Using PET-OMat-S as implemented in UPET, the elastic constant C44, volume per atom, elastic constant C12 and Poisson's ratio were computed for 13 crystals that contain nickel. The table summarizes these values.

\begin{tabular}{lrrrrr}
\hline
crystal & structure & C44 (GPa) & volume per atom (Å³) & C12 (GPa) & Poisson's ratio \\
\hline
Al7Ni & P-6m2 & 2 & 15.47 & 75.56 & 0.4395 \\
In2NiAg & Heusler & 21 & 18.09 & 63.41 & 0.4090 \\
InNi2Sn & Heusler & 29 & 15.77 & 101.26 & 0.4000 \\
Co3Ni4Ge4 & P3m1 & 37 & 12.37 & 172.84 & 0.3640 \\
Ni2Cu2Ru & I4/mmm & 99 & 11.90 & 144.09 & 0.3433 \\
Cs2NiBrCl5 & I4mm & 4 & 32.25 & 6.06 & 0.3359 \\
TiAlCoNi & P4mm & 83 & 12.74 & 120.18 & 0.3338 \\
Al2NiRu & Heusler & 113 & 12.77 & 143.13 & 0.2972 \\
CoNi6Pt & Fm-3m & 129 & 11.51 & 158.39 & 0.2937 \\
FeCoNi3Pt3 & P-4m2 & 109 & 12.91 & 145.75 & 0.2914 \\
CoNi & P4/mmm & 133 & 10.82 & 75.80 & 0.2900 \\
FeCoNi2 & R-3m & 77 & 11.00 & 124.38 & 0.2847 \\
NiWP2 & P-3m1 & 134 & 13.65 & 129.85 & 0.2785 \\
\hline
\end{tabular}

In general, the Poisson's ratio is lower where the elastic constant C44 is higher, with some exceptions. Not every pair follows this rule. With 113 GPa against 77 GPa, Al2NiRu has a higher elastic constant C44 than FeCoNi2, but its Poisson's ratio is higher: 0.2972 compared with 0.2847. In this set, Al7Ni stands at the top in Poisson's ratio, with 0.4395, and NiWP2 at the bottom, with 0.2785.

Calculations of this kind do not show whether all of these crystals can be made, and some of them exist only on paper.